This table gives shear modulus, transverse speed of sound, volume per atom and Poisson's ratio for 14 crystals of space group C2. Calculations done in the unnamed plane-wave code at the PBE level.

| crystal | shear modulus (GPa) | transverse speed of sound (km/s) | volume per atom (Å³) | Poisson's ratio |
|---|---|---|---|---|
| Ta3NbN4 | 247.4 | 4.3 | 10.93 | 0.20 |
| Ta3NbP4 | 121.1 | 3.5 | 15.90 | 0.25 |
| Ta4AsP3 | 117.5 | 3.2 | 16.30 | 0.25 |
| TaNb3P4 | 116.7 | 3.9 | 15.97 | 0.25 |
| Ta4As3P | 105.0 | 3.0 | 17.16 | 0.26 |
| ScAlSi2O7 | 75.2 | 4.7 | 10.73 | 0.30 |
| Sc2TaNbO8 | 54.0 | 3.0 | 11.28 | 0.34 |
| Al2AsP | 43.3 | 3.8 | 22.14 | 0.26 |
| Ga6SbAs2P3 | 42.7 | 3.0 | 23.16 | 0.23 |
| Cd2Sn2AsP3 | 27.0 | 2.4 | 26.94 | 0.29 |
| Si2GeSnO8 | 22.8 | 2.7 | 16.26 | 0.02 |
| Ge2SnO6 | 16.9 | 2.0 | 15.67 | 0.26 |
| GeSn3F8 | 6.3 | 1.2 | 19.66 | 0.19 |
| Ge3SnF8 | 5.6 | 1.3 | 18.93 | 0.19 |

Where the shear modulus is higher, the transverse speed of sound is mostly higher as well. One case that does not fit: Ta3NbP4 against ScAlSi2O7. The shear modulus of Ta3NbP4 is higher (121.1 GPa against 75.2 GPa). Its transverse speed of sound is lower (3.5 km/s against 4.7 km/s). Ta4As3P also goes against the trend when compared with Al2AsP. Its shear modulus is higher (105.0 GPa vs. 43.3 GPa). Yet its transverse speed of sound is lower (3.0 km/s vs. 3.8 km/s). 5 crystals contain tin. Their mean transverse speed of sound is 1.9 km/s. The others average 3.6 km/s. ScAlSi2O7 has the highest transverse speed of sound in the table, 4.7 km/s. GeSn3F8 has the lowest, 1.2 km/s.